### Crystals that contain palladium: formation energy and minimum optical phonon frequency

Take 10 crystals that contain palladium. Their formation energy and minimum optical phonon frequency, as listed below, were obtained from MACE-MPA-0 calculations in MACE 0.3.16.

```
crystal             formation energy (eV/atom)  min. optical phonon at Γ (cm⁻¹)
TiNi2PdGe4 (Pm)                          -0.30                            81.47
VPdPt2Si2Ge2 (Pm)                        -0.45                            60.94
Au3Pd3Sb2 (R-3m)                         -0.20                            30.11
MnCoNi5Pd (Pmm2)                         -0.01                           128.03
PdRuGe (P4/nmm)                          -0.17                            44.13
In2Au2Pd (P-3m1)                         -0.21                            37.76
V4Pd5 (I4/mmm)                           -0.19                            59.28
CuPdSn2 (Pnnm)                           -0.28                            42.65
PdPtSiGe (P2_1/m)                        -0.55                            59.22
CoPd3Te2Se2 (P3m1)                       -0.26                            13.55
```

In the table, MnCoNi5Pd has the highest formation energy. That value is -0.01 eV/atom. At the other end sits PdPtSiGe, with -0.55 eV/atom. Put the minimum optical phonon frequency next to the formation energy. No clear pattern shows up in this set. V4Pd5 and PdPtSiGe almost match in minimum optical phonon frequency: 59.28 cm⁻¹ against 59.22 cm⁻¹. In formation energy they differ clearly: -0.19 eV/atom against -0.55 eV/atom. Whether all of these crystals can be made is a separate question. Calculations like these do not answer it. Some of the crystals exist only on paper.